**Results for crystals that contain germanium: transverse speed of sound, mean nearest-neighbour distance, shear modulus and Poisson's ratio**

We calculated transverse speed of sound, mean nearest-neighbour distance, shear modulus and Poisson's ratio for 9 crystals that contain germanium with LDA. CP2K was used for all runs. The results are listed below.

| crystal | structure | transverse speed of sound (km/s) | mean nearest-neighbour distance (Å) | shear modulus (GPa) | Poisson's ratio |
|---|---|---|---|---|---|
| Ca6Ge2SO | C2/m | 2.76 | 2.5053 | 23.53 | 0.31 |
| GeTe | R3m | 2.31 | 2.8100 | 34.27 | 0.20 |
| Si3Ge | Cmcm | 4.45 | 2.3390 | 64.15 | 0.22 |
| GeSn2TeSe3 | Cm | 1.72 | 2.7659 | 18.33 | 0.34 |
| SiGe | Pmm2 | 3.90 | 2.3644 | 61.69 | 0.21 |
| GeS | rock salt | 3.52 | 2.6454 | 58.19 | 0.19 |
| Si5Ge | P3m1 | 4.66 | 2.3376 | 64.43 | 0.22 |
| CaGe2 | P6_3mc | 2.89 | 2.6512 | 38.31 | 0.23 |
| GeSnTeSe | Pmm2 | 1.71 | 2.7963 | 18.00 | 0.32 |

The mean nearest-neighbour distance ranges from 2.3376 Å for Si5Ge to 2.8100 Å for GeTe. Crystals with a higher transverse speed of sound mostly have a smaller mean nearest-neighbour distance. GeTe and GeSn2TeSe3 go against this tendency. GeTe has the higher transverse speed of sound of the two (2.31 km/s against 1.72 km/s). Yet its mean nearest-neighbour distance is larger: 2.8100 Å against 2.7659 Å.